### Minimum direct gaps of crystals that contain copper

The table lists minimum direct gaps for 6 crystals that contain copper, calculated with MS1 in VASP 6.6.1. All crystal structures had been relaxed with HSE06 before these calculations. The mean atomic mass follows directly from each formula and is not an output of the calculations.

<table>
<tr><th>crystal</th><th>minimum direct gap (eV)</th><th>mean atomic mass (u)</th></tr>
<tr><td>CdCu2SiTe4 (Ama2)</td><td>0.54</td><td>97</td></tr>
<tr><td>GaCuTe2 (I-42d)</td><td>0.45</td><td>97</td></tr>
<tr><td>TiCu2HgS4 (I-42m)</td><td>0.56</td><td>63</td></tr>
<tr><td>LaCuO2 (R-3m)</td><td>2.93</td><td>59</td></tr>
<tr><td>GaCuS2 (I-42d)</td><td>1.16</td><td>49</td></tr>
<tr><td>AlCu2BS4 (I-4)</td><td>2.21</td><td>37</td></tr>
</table>

On the whole, the mean atomic mass is lower for crystals whose minimum direct gap is larger. An exception: LaCuO2 has a larger minimum direct gap than GaCuS2 (2.93 eV against 1.16 eV), yet its mean atomic mass is higher (59 u against 49 u). The largest minimum direct gap belongs to LaCuO2, at 2.93 eV, and the smallest minimum direct gap to GaCuTe2, at 0.45 eV.